**Crystals that contain tungsten and their computed formation energy, electron–phonon coupling constant and basal-plane phonon-limited resistivity at 300 K**

Here we gather the calculated formation energy, electron–phonon coupling constant and basal-plane phonon-limited resistivity at 300 K of 9 crystals that contain tungsten. Every value was obtained with r2SCAN using the unnamed plane-wave code.

```
crystal           formation energy (eV/atom)  electron–phonon coupling λ  basal-plane phonon-limited resistivity at 300 K (μΩ cm)
W2Mo (I4/mmm)                         -0.001                        0.30                                                     5.51
WMo2 (P-3m1)                          -0.004                        0.36                                                     5.64
W2SiB (P-6m2)                         -0.005                        1.01                                                    65.78
WMoSiGe (P3m1)                        -0.028                        0.24                                                    25.26
TaW5Mo2 (I4/mmm)                      -0.050                        0.23                                                     4.66
NbW2 (I4/mmm)                         -0.062                        0.16                                                     3.48
Al2W5Mo (P-4m2)                       -0.114                        0.41                                                    23.52
Ti3Zn2W (P4/mmm)                      -0.176                        0.38                                                    29.16
WMoC2 (P-6m2)                         -0.224                        0.17                                                     9.59
```

No clear trend emerges when the electron–phonon coupling constant is set against the formation energy for the crystals listed here. The formation energy ranges from -0.224 eV/atom for WMoC2 up to -0.001 eV/atom for W2Mo, so these two crystals mark the lowest and the highest formation energy in the table.